### Volume per atom and density of crystals that contain neodymium

Calculated volume per atom and density for 14 crystals that contain neodymium. Method PBE, program VASP. Mean atomic mass: taken from the formula, not computed.

\begin{tabular}{lrrrr}
\hline
crystal & structure & mean atomic mass (u) & volume per atom (Å³) & density (g/cm³) \\
\hline
CaNdAu3 & P4mm & 155 & 28.70 & 9.0 \\
NdHf & I4/mmm & 161 & 30.26 & 8.9 \\
NdMo & P3m1 & 120 & 22.58 & 8.8 \\
NdMo & P4/mmm & 120 & 22.89 & 8.7 \\
Nd2WAs3 & P6/mmm & 116 & 24.16 & 8.0 \\
NdBi2S3 & P-6m2 & 110 & 25.69 & 7.1 \\
NdAgO4 & P-6m2 & 53 & 13.27 & 6.6 \\
NdMo & P6/mmm & 120 & 31.32 & 6.4 \\
KNd2Sb3 & P6mm & 115 & 32.06 & 6.0 \\
Nd3Si2I & Imm2 & 103 & 28.84 & 5.9 \\
NdBi2S3 & R-3m & 110 & 33.07 & 5.5 \\
Nd2Y2Cl & P-3m1 & 100 & 31.22 & 5.3 \\
KNd2Sb3 & I4/mmm & 115 & 42.50 & 4.5 \\
NdAl2S & P4mm & 58 & 21.25 & 4.5 \\
\hline
\end{tabular}

Where the mean atomic mass is higher, the density is mostly higher too. Exception: KNd2Sb3 (I4/mmm) has the higher mean atomic mass (115 u vs 53 u for NdAgO4), but its density is lower (4.5 g/cm³ vs 6.6 g/cm³).

For KNd2Sb3 (I4/mmm) the mean atomic mass is higher than for NdAgO4, yet KNd2Sb3 (I4/mmm) has the lower density. Its atoms occupy 42.50 Å³ each, those of NdAgO4 13.27 Å³. The 3 crystals that contain molybdenum average 8.0 g/cm³ in density. The others average 6.5 g/cm³. Nd2WAs3 and KNd2Sb3 (I4/mmm): nearly equal mean atomic mass (116 u, 115 u), clearly different density (8.0 g/cm³, 4.5 g/cm³).